## Calculated mean nearest-neighbour distance and surface energy of films with (001) faces

Here we list 18 films with (001) faces together with their mean nearest-neighbour distance and surface energy. The values are results of rigid-ion Morse calculations that we run in LAMMPS.

```
crystal	crystal structure	film	mean nearest-neighbour distance (Å)	surface energy (J/m²)
MgSiO3(001)	C2/m	22.2 Å	1.6825	1.59
CaO(001)	rock salt	14.2 Å	2.3873	0.81
SiO2(001)	rutile	12.1 Å	1.6945	2.40
BaO(001)	rock salt	11.0 Å	2.7506	0.58
TiGeO4(001)	P-42_1m	11.8 Å	1.8485	2.38
NiO(001)	rock salt	12.6 Å	2.0903	1.11
MgO(001)	rock salt	16.8 Å	2.1173	1.11
TiSiO4(001)	P2/c	6.7 Å	1.7634	1.38
ZrTiO4(001)	P2/c	10.3 Å	1.9352	1.44
SnO2(001)	rutile	4.9 Å	1.9403	2.68
Mg2ZnO3(001)	Immm	13.5 Å	2.0683	1.99
MgGeO3(001)	C2/c	10.3 Å	1.7626	1.56
GeO2(001)	P4_2/mnm	5.8 Å	1.7310	1.75
TiO2(001)	P4_2/mnm	7.4 Å	1.8482	2.25
Al2O3(001)	C2/m	21.7 Å	1.7283	2.48
SrO(001)	rock salt	7.8 Å	2.5727	0.59
MnO(001)	rock salt	11.1 Å	2.2188	0.96
ZrGeO4(001)	I4_1/a	7.9 Å	1.8057	1.45
```

The table places BaO(001) at one end of the mean nearest-neighbour distance range, with 2.7506 Å, and MgSiO3(001) at the other, with 1.6825 Å. As a rule, where the mean nearest-neighbour distance is larger, the surface energy is lower. One departure is seen for SnO2(001), whose mean nearest-neighbour distance of 1.9403 Å is larger than the 1.6825 Å of MgSiO3(001), while its surface energy of 2.68 J/m² is higher than the 1.59 J/m² of MgSiO3(001). A further case is Mg2ZnO3(001), which has a larger mean nearest-neighbour distance than TiSiO4(001) (2.0683 Å and 1.7634 Å) but a surface energy that is higher than the one for TiSiO4(001) (1.99 J/m² versus 1.38 J/m²). NiO(001) and Mg2ZnO3(001) show that a similar mean nearest-neighbour distance (2.0903 Å and 2.0683 Å) can go with clearly different surface energies (1.11 J/m² and 1.99 J/m²).